Calculations with LDA, carried out in VASP, gave the density, formation energy and mean nearest-neighbour distance of 17 crystals that contain copper shown in the table. The mean atomic mass in the table was obtained from the chemical formula and was not a result of the calculations.

| crystal | density (g/cm³) | formation energy (eV/atom) | mean atomic mass (u) | mean nearest-neighbour distance (Å) |
|---|---|---|---|---|
| Sc8Al4CuAg3 (Pm-3m) | 4.80 | −0.370 | 53 | 2.86 |
| Al5Cu (P2/m) | 3.68 | −0.027 | 33 | 2.68 |
| Ti3Al6CuPt2 (Imm2) | 7.22 | −0.625 | 63 | 2.65 |
| CuAuSn2 (Pnnm) | 10.35 | −0.140 | 124 | 2.65 |
| CuPtSn2 (P-3m1) | 10.97 | −0.355 | 124 | 2.64 |
| CuAuSn2 (P3m1) | 10.41 | −0.168 | 124 | 2.62 |
| Cu2ICl (R-3m) | 6.60 | −0.249 | 72 | 2.60 |
| MgZnCu (Imma) | 5.99 | −0.215 | 51 | 2.60 |
| CsCu4Se3 (P4/mmm) | 6.65 | −0.383 | 78 | 2.53 |
| Cu2AuSn (P-6m2) | 11.00 | 0.081 | 111 | 2.49 |
| NiCu3 (P4/mmm) | 9.68 | 0.005 | 62 | 2.46 |
| Cu2HgSnSe4 (I-4) | 6.72 | −0.249 | 95 | 2.42 |
| Al3CoCu (P3m1) | 5.01 | −0.454 | 41 | 2.39 |
| NiCu (CsCl type) | 9.68 | 0.079 | 61 | 2.39 |
| RbCuF3 (cubic perovskite) | 5.42 | −2.305 | 41 | 2.16 |
| CuAgO (Cmme) | 7.40 | −0.390 | 62 | 1.88 |
| Al4GaCuO8 (F-43m) | 4.77 | −2.894 | 26 | 1.88 |

On the whole, the mean atomic mass and the density rose together: crystals whose mean atomic mass was higher mostly also had a higher density. Compared with NiCu, CsCu4Se3 had a higher mean atomic mass (78 u against 61 u) but a lower density (6.65 g/cm³ against 9.68 g/cm³), contrary to the trend. Despite having heavier atoms, CsCu4Se3 is less dense than NiCu. Its atoms occupy 19.465 Å³ each, compared with 10.490 Å³ for NiCu, and this accounts for the difference. The highest density in the set belonged to Cu2AuSn, at 11.00 g/cm³, while Al5Cu had the lowest density, at 3.68 g/cm³. A mean density of 10.59 g/cm³ was found for the 3 crystals that contain gold, against 6.76 g/cm³ for the others.

As is usual for LDA, the calculated volumes were expected to be a little too small and the densities a little too high.